Each of the 11 crystals of space group R3m in the table was calculated with PBE+D3 in CP2K 2026.2, and the rows give the resulting shear modulus, lattice parameter a and density.

```json
[
  {"crystal": "In2TeSe", "shear modulus (GPa)": 12.8, "a (Å)": 4.24, "density (g/cm³)": 5.437},
  {"crystal": "InSe", "shear modulus (GPa)": 14.1, "a (Å)": 4.07, "density (g/cm³)": 5.331},
  {"crystal": "In2SeS", "shear modulus (GPa)": 15.5, "a (Å)": 3.99, "density (g/cm³)": 4.992},
  {"crystal": "Al2TeSe", "shear modulus (GPa)": 16.5, "a (Å)": 3.94, "density (g/cm³)": 3.812},
  {"crystal": "Ga2TeSe", "shear modulus (GPa)": 17.6, "a (Å)": 3.98, "density (g/cm³)": 5.097},
  {"crystal": "BiSb3S6", "shear modulus (GPa)": 22.3, "a (Å)": 3.96, "density (g/cm³)": 5.116},
  {"crystal": "Sb2Te2S", "shear modulus (GPa)": 23.0, "a (Å)": 4.22, "density (g/cm³)": 5.939},
  {"crystal": "AlInP2", "shear modulus (GPa)": 38.0, "a (Å)": 4.03, "density (g/cm³)": 3.648},
  {"crystal": "Al2PN", "shear modulus (GPa)": 57.7, "a (Å)": 3.46, "density (g/cm³)": 2.730},
  {"crystal": "ZnSiN2", "shear modulus (GPa)": 88.3, "a (Å)": 3.07, "density (g/cm³)": 4.736},
  {"crystal": "SiSnC2", "shear modulus (GPa)": 94.7, "a (Å)": 3.34, "density (g/cm³)": 5.105}
]
```

The highest shear modulus in this set belongs to SiSnC2 (94.7 GPa) and the lowest to In2TeSe (12.8 GPa). The shear modulus and the lattice parameter a move mostly in opposite directions: a higher shear modulus usually goes with a smaller lattice parameter a. The shear modulus of AlInP2 is higher than that of Al2TeSe, 38.0 GPa compared with 16.5 GPa, and still its lattice parameter a is larger: 4.03 Å for AlInP2, 3.94 Å for Al2TeSe. The comparison of Sb2Te2S with In2SeS shows yet another exception of the same kind. With 23.0 GPa, Sb2Te2S has the higher shear modulus (against 15.5 GPa for In2SeS), and still its lattice parameter a, 4.22 Å, is larger than the 3.99 Å obtained for In2SeS. Along Al2TeSe 16.5 GPa, Ga2TeSe 17.6 GPa, In2TeSe 12.8 GPa the shear modulus does not move in one direction throughout, although only one element changes down the group.